## Calculated bulk modulus and shear modulus of crystals of four elements

Table contents: bulk modulus and shear modulus of 14 crystals of four elements, from PET-OMat-S calculations performed with UPET. The synthesisability of these crystals is outside the scope of such calculations. Some have not been prepared and are known only theoretically.

| crystal | bulk modulus (GPa) | shear modulus (GPa) |
|---|---|---|
| MnFeNi4Pd2 (P-4m2) | 162 | 76.23 |
| V2CoNi2Si4 (P3m1) | 156 | 48.63 |
| FeCoNiPt (Pmmm) | 179 | 96.33 |
| Ca3Ag3Sb2P (P-6) | 54 | 29.44 |
| NiPtIr2Ge4 (Pm) | 153 | 67.37 |
| K6NbSbSe8 (R3) | 14 | 7.40 |
| Ni2BiAsP2 (P2_1) | 106 | 45.98 |
| Hf2SiSnO8 (Imm2) | 202 | 97.57 |
| AlGa2InSb4 (Pm) | 42 | 23.74 |
| LaPb2BiO6 (R-3) | 71 | 34.19 |
| Ti2NiWSi4 (Pm) | 163 | 59.29 |
| AlGaInN3 (Imm2) | 156 | 88.43 |
| Ba2ZnTeO6 (Fm-3m) | 113 | 48.86 |
| Zn3HgTe3S (Pmm2) | 44 | 19.98 |

The data show a general trend of bulk modulus rising with shear modulus. For AlGaInN3 and Ti2NiWSi4 the trend does not hold: AlGaInN3 has the higher shear modulus (88.43 GPa, 59.29 GPa for Ti2NiWSi4), and its bulk modulus of 156 GPa is lower than the 163 GPa of Ti2NiWSi4. The bulk modulus ranges from 14 GPa for K6NbSbSe8 to 202 GPa for Hf2SiSnO8. Crystals that contain antimony (3 in total) show a mean bulk modulus of 37 GPa, compared with 137 GPa for the others.